### Maximum atomic spin moment and maximum gap near the Fermi level in point defects in crystals that contain selenium

The table holds calculated maximum atomic spin moment and maximum gap near the Fermi level. It covers 8 point defects in crystals that contain selenium. The calculations used TPSS in VASP. The crystal structures were relaxed beforehand with a different method, r2SCAN.

```
crystal       crystal structure                        defect  max. spin moment of an atom (μB)  max. gap near the Fermi level (eV)
MgSe                   wurtzite  Mg vacancy, cell of 35 atoms                             0.247                                2.63
Na2SeO4                    Fddd  Se vacancy, cell of 27 atoms                             1.222                                2.12
Mg2SeS                     P3m1    As-doped, cell of 32 atoms                             0.311                                2.03
Na2MgSe2                   Ibam    As-doped, cell of 30 atoms                             0.322                                1.44
Al2Se3                       R3    Sb-doped, cell of 40 atoms                             0.073                                1.43
TaCu3Se4                  P-43m  Ta vacancy, cell of 31 atoms                             0.113                                1.14
BiSeI                      Pnma    Te-doped, cell of 24 atoms                             0.381                                0.94
Mg4ZnHgSe2S4                 Cm    Bi-doped, cell of 24 atoms                             0.344                                0.53
```

The maximum atomic spin moment is largest for the Se vacancy in Na2SeO4, 1.222 μB, and smallest for Sb-doped Al2Se3, 0.073 μB. The maximum gap near the Fermi level does not predict the maximum atomic spin moment here. No clear tendency is visible.